Below are 11 crystals of space group Cmmm that contain oxygen. Their band gaps come from calculations with r2SCAN, run in Quantum ESPRESSO. Before these calculations, each structure had been relaxed with PBEsol. Unlike the other columns, the mean atomic mass was not computed. It is simply read off from the formula.

```json
[
  {"crystal": "TiSiO4", "band gap (eV)": 1.6, "mean atomic mass (u)": 23},
  {"crystal": "Mg3ZnO4", "band gap (eV)": 4.2, "mean atomic mass (u)": 25},
  {"crystal": "TiVO4", "band gap (eV)": 0.0, "mean atomic mass (u)": 27},
  {"crystal": "TiSO", "band gap (eV)": 0.0, "mean atomic mass (u)": 32},
  {"crystal": "ZrTiO4", "band gap (eV)": 2.7, "mean atomic mass (u)": 34},
  {"crystal": "CaZnO2", "band gap (eV)": 2.2, "mean atomic mass (u)": 34},
  {"crystal": "HfSiO4", "band gap (eV)": 2.2, "mean atomic mass (u)": 45},
  {"crystal": "ScTaO4", "band gap (eV)": 2.8, "mean atomic mass (u)": 48},
  {"crystal": "Ba2SrZr3O9", "band gap (eV)": 3.8, "mean atomic mass (u)": 52},
  {"crystal": "TaNbO4", "band gap (eV)": 0.0, "mean atomic mass (u)": 56},
  {"crystal": "NbWO4", "band gap (eV)": 0.0, "mean atomic mass (u)": 57}
]
```

The band gap and the mean atomic mass show no clear relation in this table.